**A computational survey of density of states near the Fermi level and surface energy in films that contain molybdenum**

For 12 films that contain molybdenum, the density of states near the Fermi level and surface energy given below were computed with Quantum ESPRESSO 7.5 at the PBEsol level.

| crystal | crystal structure | film | DOS within 0.2 eV of the Fermi level (states/eV per atom) | surface energy (J/m²) |
|---|---|---|---|---|
| WMo(100) | Cmmm | 11.0 Å | 0.9 | 3.981 |
| W4Mo(0001) | R-3m | 13.7 Å | 0.6 | 3.862 |
| MoC(11-20) | WC type | 8.7 Å | 0.5 | 3.773 |
| Ta5MoC6(100) | C2/m | 14.1 Å | 0.3 | 3.507 |
| WMo2(110) | I4/mmm | 11.1 Å | 0.7 | 3.284 |
| MnMo(010) | Cmmm | 12.7 Å | 1.1 | 2.926 |
| HfMoSi(010) | Pnma | 6.9 Å | 0.6 | 2.832 |
| WMoSi4(110) | Cmme | 3.9 Å | 0.5 | 2.808 |
| MoN(11-20) | P6_3/mmc | 4.2 Å | 0.5 | 2.691 |
| WMoO4(100) | Cmmm | 7.0 Å | 0.5 | 1.547 |
| CoMoGe2(100) | P2_1 | 4.8 Å | 1.0 | 1.520 |
| WMoO5(010) | Amm2 | 5.6 Å | 0.3 | 0.771 |

The highest surface energy in the table, 3.981 J/m², belongs to WMo(100), and the lowest, 0.771 J/m², to WMoO5(010). The present results reveal no clear association between density of states near the Fermi level and surface energy.